Mean nearest-neighbour distance, density of states near the Fermi level and work function of films with (010) faces that contain molybdenum

The table lists 8 films with (010) faces that contain molybdenum with their mean nearest-neighbour distance, density of states near the Fermi level and work function. All values were calculated with r2SCAN in VASP.

```
crystal,crystal structure,film,mean nearest-neighbour distance (Å),DOS within 0.2 eV of the Fermi level (states/eV per atom),work function (eV)
MoSiGe(010),Fdd2,8.8 Å,2.49,0.495,4.33
Ta2WMo2(010),Fmmm,6.9 Å,2.72,0.941,4.82
TiMo2S4(010),C2/m,4.7 Å,2.34,0.335,4.74
W3Mo2(010),Fmmm,6.7 Å,2.68,0.831,4.85
W3MoSi8(010),Cmmm,11.7 Å,2.54,0.323,4.56
Ta2W2Mo(010),Cm,4.5 Å,2.60,1.187,4.63
TaWMo3(010),Cm,6.7 Å,2.68,0.913,4.74
NbWMo(010),Fmm2,6.8 Å,2.72,1.000,4.75
```

Crystals with a larger work function tend to have a larger mean nearest-neighbour distance as well. The rule is not strict. TiMo2S4(010) is an exception. Its work function is larger than that of W3MoSi8(010) (4.74 eV against 4.56 eV). Yet its mean nearest-neighbour distance is smaller: 2.34 Å against 2.54 Å. Another counter-example is W3Mo2(010) compared with NbWMo(010). The larger work function belongs to W3Mo2(010), with 4.85 eV against 4.75 eV. Even so, W3Mo2(010) has a mean nearest-neighbour distance of 2.68 Å, which is smaller than the 2.72 Å of NbWMo(010). W3Mo2(010) has the largest work function in the table, at 4.85 eV. MoSiGe(010) has the smallest work function, at 4.33 eV.